This table contains 9 films with (10-11) faces. Their mean nearest-neighbour distance, density of states near the Fermi level and surface energy were computed with r2SCAN in the unnamed plane-wave code.

```
crystal        crystal structure    film  mean nearest-neighbour distance (Å)  DOS within 0.2 eV of the Fermi level (states/eV per atom)  surface energy (J/m²)
Ba2Sr7(10-11)              P-3m1  10.5 Å                                 4.10                                                        1.5                   0.39
InAuSn(10-11)               R-3m   8.0 Å                                 2.75                                                        0.3                   0.59
ThAg2(10-11)              P6/mmm  10.3 Å                                 2.91                                                        0.8                   1.15
FeSn(10-11)               P6/mmm   8.4 Å                                 2.59                                                        0.5                   1.32
AlB2(10-11)               P6/mmm  10.2 Å                                 1.89                                                        0.1                   1.53
Ti(10-11)                 P6/mmm  15.9 Å                                 2.67                                                        1.1                   2.21
Mo2O3(10-11)                R-3c   9.7 Å                                 1.99                                                        0.3                   2.38
ZrB2(10-11)               P6/mmm  12.9 Å                                 2.03                                                        0.2                   2.94
Ta6V7(10-11)                R-3m   4.3 Å                                 2.47                                                        1.5                   2.96
```

A general tendency is observed for the density of states near the Fermi level and the mean nearest-neighbour distance to rise together. The tendency is not followed by Ta6V7(10-11) and InAuSn(10-11). Although the density of states near the Fermi level of Ta6V7(10-11) is higher (1.5 states/eV per atom against 0.3 states/eV per atom), its mean nearest-neighbour distance is smaller than that of InAuSn(10-11) (2.47 Å against 2.75 Å).